## Density and volume per atom computed for a set of crystals that contain oxygen

The table lists the density and volume per atom of 17 crystals that contain oxygen, calculated with PBEsol in the unnamed code. The mean atomic mass is not a result of the calculations but follows from the formula.

| crystal | density (g/cm³) | volume per atom (Å³) | mean atomic mass (u) |
|---|---|---|---|
| BaTiO3 (Amm2) | 6.10 | 12.7 | 46.64 |
| SnO2 (Pnnm) | 6.85 | 12.2 | 50.24 |
| Zr3SiO8 (P-43m) | 5.68 | 10.5 | 35.81 |
| Al2O3 (Amm2) | 2.71 | 12.5 | 20.39 |
| Hf3TiO8 (Pm-3m) | 9.54 | 10.3 | 59.28 |
| SnO (P2_1) | 6.07 | 18.4 | 67.35 |
| CaVO3 (cubic perovskite) | 4.36 | 10.6 | 27.80 |
| La2O3 (P-62m) | 4.83 | 22.4 | 65.16 |
| CdO (wurtzite) | 6.63 | 16.1 | 64.20 |
| Ti2O3 (corundum) | 4.69 | 10.2 | 28.75 |
| Zn2SnO4 (spinel) | 6.46 | 11.5 | 44.78 |
| Y2Hf3O9 (P1) | 8.38 | 12.1 | 61.23 |
| Ti2O3 (R-3c) | 4.69 | 10.2 | 28.75 |
| Nb2O5 (C2/m) | 4.54 | 13.9 | 37.97 |
| SiO2 (I4/mmm) | 1.89 | 17.6 | 20.03 |
| CuO (P4_2/mmc) | 6.19 | 10.7 | 39.77 |
| TaO2 (rutile) | 10.12 | 11.7 | 70.98 |

Crystals with a higher density tend to have a higher mean atomic mass. The tendency does not hold for SnO2 and SnO. Although SnO2 has a higher density, 6.85 g/cm³ against 6.07 g/cm³, its mean atomic mass of 50.24 u is lower than the 67.35 u of SnO. SnO is less dense than SnO2 although its atoms are heavier. Density equals mean atomic mass over volume per atom. The volume per atom of SnO is 18.4 Å³, compared with 12.2 Å³ for SnO2. This larger volume explains the lower density. With a density of 6.10 g/cm³, BaTiO3 is close to SnO at 6.07 g/cm³. The mean atomic mass of BaTiO3, 46.64 u, differs clearly from the 67.35 u of SnO.